**Crystals that contain scandium: minimum optical phonon frequency and formation energy**

We calculated the minimum optical phonon frequency and formation energy of 9 crystals that contain scandium with MACE-MPA-0, using MACE. The values are collected below.

```
crystal	min. optical phonon at Γ (cm⁻¹)	formation energy (eV/atom)
LaScB6C6 (R3m)	-168.56	-0.102
ScSbTe2Se (Imm2)	-69.31	-0.470
ScNbSn4 (I422)	51.37	-0.201
LaScTa2O8 (Cm)	64.31	-3.330
LaSc2BO6 (R32)	-76.98	-3.135
Sc2AlGa3N6 (Pm)	63.76	-0.822
Sc2AlInN4 (I-4m2)	-160.07	-1.104
GdSc3O6 (Cm)	69.81	-3.554
Sc2SiO5 (Cmc2_1)	112.43	-3.270
```

Of all entries, LaScB6C6 reaches the highest formation energy with -0.102 eV/atom, while GdSc3O6 stays at -3.554 eV/atom, the lowest value listed. There is a general tendency for the formation energy to be lower in crystals where the minimum optical phonon frequency is higher. Compare ScNbSn4 and Sc2AlInN4: the minimum optical phonon frequency of ScNbSn4 is higher (51.37 cm⁻¹ against -160.07 cm⁻¹), while its formation energy of -0.201 eV/atom is higher than the -1.104 eV/atom of Sc2AlInN4. Averaged over the 4 crystals that contain oxygen, the formation energy is -3.322 eV/atom. For the rest it is -0.540 eV/atom.

The table lists imaginary phonon frequencies as negative numbers. Where one appears, the structure is not stable in this form.